**Table of maximum gap near the Fermi level and maximum atomic spin moment for point defects in crystals that contain oxygen**

Listed here are 8 point defects in crystals that contain oxygen with their maximum gap near the Fermi level and maximum atomic spin moment. These are calculated values, obtained with HSE06 in the unnamed code, not measurements. The crystal structures were relaxed beforehand with r2SCAN, a different method from the one used for the values here.

| crystal | crystal structure | defect | max. gap near the Fermi level (eV) | max. spin moment of an atom (μB) |
|---|---|---|---|---|
| Mg2VO3 | Immm | O vacancy (site 2 of 2), cell of 47 atoms | 3.57 | 2.339 |
| CaGe2O5 | Pbam | In-doped, cell of 32 atoms | 3.46 | 0.315 |
| ScHfTaO6 | P4_2nm | Ta vacancy, cell of 35 atoms | 2.36 | 1.175 |
| CaWO4 | I4_1/a | Sc-doped, cell of 48 atoms | 4.58 | 0.200 |
| BaO2 | I4/mmm | B-doped, cell of 24 atoms | 2.71 | 0.081 |
| LiNbO3 | R3c | Lu-doped, cell of 40 atoms | 2.35 | 0.791 |
| Ba2ZrO4 | I4/mmm | Sc-doped, cell of 35 atoms | 4.29 | 0.351 |
| KBi2SbO6 | R3 | K vacancy, cell of 39 atoms | 2.48 | 0.146 |

Knowing the maximum atomic spin moment of a crystal here tells one little about its maximum gap near the Fermi level. The largest maximum atomic spin moment in the table belongs to the O vacancy in Mg2VO3 (2.339 μB). The smallest maximum atomic spin moment belongs to B-doped BaO2 (0.081 μB).